Band gap and ionisation energy of films with (11-20) faces that contain tellurium

For 8 films with (11-20) faces that contain tellurium, the band gap and ionisation energy were calculated with WC, using GPAW 26.7.0, and are listed in the table. All geometries had been relaxed with PBEsol prior to the calculations reported here.

| crystal | crystal structure | film | band gap (eV) | ionisation energy (eV) |
|---|---|---|---|---|
| HgCdTe2(11-20) | R3m | 9.2 Å | 1.01 | 5.046 |
| Mg3Te2S(11-20) | P-3m1 | 10.0 Å | 0.44 | 4.757 |
| Zn2TeS(11-20) | R3m | 4.0 Å | 2.89 | 5.720 |
| SnPbTe2(11-20) | R-3m | 9.0 Å | 0.69 | 4.483 |
| Zn2Cd2TeS3(11-20) | – | 8 Å, Te at the surface | 2.15 | 5.829 |
| MgZnTe2(11-20) | P3m1 | 6.6 Å | 2.28 | 5.618 |
| Mg3HgTe2S2(11-20) | P3m1 | 10.8 Å | 1.51 | 5.271 |
| Ge3TeSeS(11-20) | P3m1 | 5.9 Å | 0.55 | 4.670 |

On the whole, the ionisation energy and the band gap rise together: a higher ionisation energy mostly goes with a larger band gap. The trend does not hold for Mg3Te2S(11-20) and SnPbTe2(11-20). Although Mg3Te2S(11-20) has a higher ionisation energy (4.757 eV versus 4.483 eV), its band gap is smaller, at 0.44 eV compared with 0.69 eV.

Of all entries, Mg3Te2S(11-20) shows the smallest band gap, 0.44 eV, while Zn2TeS(11-20) shows the largest, 2.89 eV. The 3 crystals that contain zinc have a mean band gap of 2.44 eV, while the others have a mean of 0.84 eV.